### Density of states near the Fermi level and maximum atomic spin moment of crystals of space group C2/m

Below you will find 8 crystals of space group C2/m with their density of states near the Fermi level and maximum atomic spin moment, all of them computed with PBE in VASP. The structures used here come from an earlier relaxation with PBEsol, not with the method used for these values.

\begin{tabular}{lrr}
\hline
crystal & DOS within 0.2 eV of the Fermi level (states/eV per atom) & max. spin moment of an atom (μB) \\
\hline
CoRhIr2 & 1.132 & 1.5 \\
CoNi2Rh & 1.225 & 1.7 \\
CsSrFe4As4 & 0.760 & 1.4 \\
CoPt2Rh & 1.394 & 2.0 \\
CoPd2Rh & 1.282 & 2.0 \\
Fe4Ni & 1.053 & 2.5 \\
Sr2NbRuO6 & 0.323 & 0.8 \\
CoCu4 & 0.712 & 1.4 \\
\hline
\end{tabular}

CoPt2Rh has the highest density of states near the Fermi level in the table, 1.394 states/eV per atom, and Sr2NbRuO6 the lowest, 0.323 states/eV per atom. On the whole, the density of states near the Fermi level tends to be higher where the maximum atomic spin moment is larger. This does not hold for Fe4Ni and CoNi2Rh. Although Fe4Ni has a larger maximum atomic spin moment, 2.5 μB against 1.7 μB, its density of states near the Fermi level of 1.053 states/eV per atom is lower than the 1.225 states/eV per atom of CoNi2Rh.